Using PBEsol in VASP, formation energy, band gap, bulk modulus and volume per atom were calculated for 19 crystals that contain bromine, and the table gives the results.

```
crystal              formation energy (eV/atom)  band gap (eV)  bulk modulus (GPa)  volume per atom (Å³)
CsBr (rock salt)                          -1.90            4.3                  13                  46.7
Cs3RbI2Br2 (I4mm)                         -1.77            3.6                  14                  41.0
K2PtIBr3 (Amm2)                           -1.19            1.2                  12                  34.8
Cs2SnBr5Cl (I4mm)                         -1.44            1.3                  11                  34.5
Rb2InAgBr6 (Fm-3m)                        -1.24            0.0                  29                  32.0
CsLi3Br4 (Pm-3m)                          -1.43            2.9                  19                  31.1
Sn2SbBr (P-6m2)                           -0.28            0.0                  38                  30.8
La2Br5Cl (Pm)                             -2.25            3.3                  32                  29.4
AgBr (zinc blende)                        -0.38            0.9                  37                  28.9
Mg4AsBr5 (P-62m)                          -1.26            1.7                  29                  28.7
Mg4AsBr4Cl (P-6)                          -1.30            1.8                  31                  27.5
Ba3SrBr2N2 (Pm)                           -1.37            1.0                  44                  27.1
Sn2Pb2P2BrCl (P2/m)                       -0.38            0.0                  47                  26.8
Mg4AsBr3Cl2 (P-62m)                       -1.35            2.0                  32                  26.3
Cu4I3Br (P-43m)                           -0.29            0.9                  50                  25.2
BaSr3Br2N2 (Pm)                           -1.41            1.5                  48                  25.0
Zn6P3I2Br (P31m)                          -0.35            0.4                  31                  24.6
Cu2BrCl (P3m1)                            -0.37            0.5                  57                  20.2
Ti2SnBrN3 (P4/mmm)                        -0.77            0.0                 168                  12.9
```

The volume per atom is largest for CsBr (46.7 Å³) and smallest for Ti2SnBrN3 (12.9 Å³). As a rule, a higher bulk modulus goes with a smaller volume per atom in this table. Compare Ba3SrBr2N2 with Zn6P3I2Br: Ba3SrBr2N2 has the higher bulk modulus, 44 GPa against 31 GPa, and still its volume per atom (27.1 Å³) is larger than that of Zn6P3I2Br (24.6 Å³). Taking the 4 crystals that contain caesium as one group, their mean volume per atom is 38.3 Å³, against 26.7 Å³ for the rest. With PBEsol, calculated band gaps usually come out smaller than measured values.